Computed density of states near the Fermi level and work function across films that contain niobium

This brief covers 7 films that contain niobium. Their density of states near the Fermi level and work function were calculated with PBEsol, run in GPAW. The geometries used were relaxed with PBE in advance.

| crystal | crystal structure | film | DOS within 0.2 eV of the Fermi level (states/eV per atom) | work function (eV) |
|---|---|---|---|---|
| TaNb2C3(001) | I4/mmm | 20.2 Å | 0.33 | 3.75 |
| Ta5Nb2N7(11-20) | – | 10 Å, Nb at the surface | 0.43 | 4.05 |
| NbVC2(110) | P4/mmm | 4.4 Å | 0.49 | 3.72 |
| Hf2NbC3(110) | – | 10 Å, Nb at the surface | 0.51 | 4.34 |
| NbN(11-20) | WC type | 8.9 Å | 0.57 | 4.14 |
| Nb5Sb4(001) | I4/m | 3.6 Å | 0.90 | 4.34 |
| NbW2(001) | I4/mmm | 14.5 Å | 1.18 | 4.16 |

On the whole, the work function rises with the density of states near the Fermi level. Compare NbW2(001) with Hf2NbC3(110): the density of states near the Fermi level is 1.18 states/eV per atom against 0.51 states/eV per atom, so higher for NbW2(001), while the work function of NbW2(001) is smaller, 4.16 eV against 4.34 eV. Of the entries, 3 contain carbon. Their mean work function is 3.94 eV, compared with 4.17 eV for the others.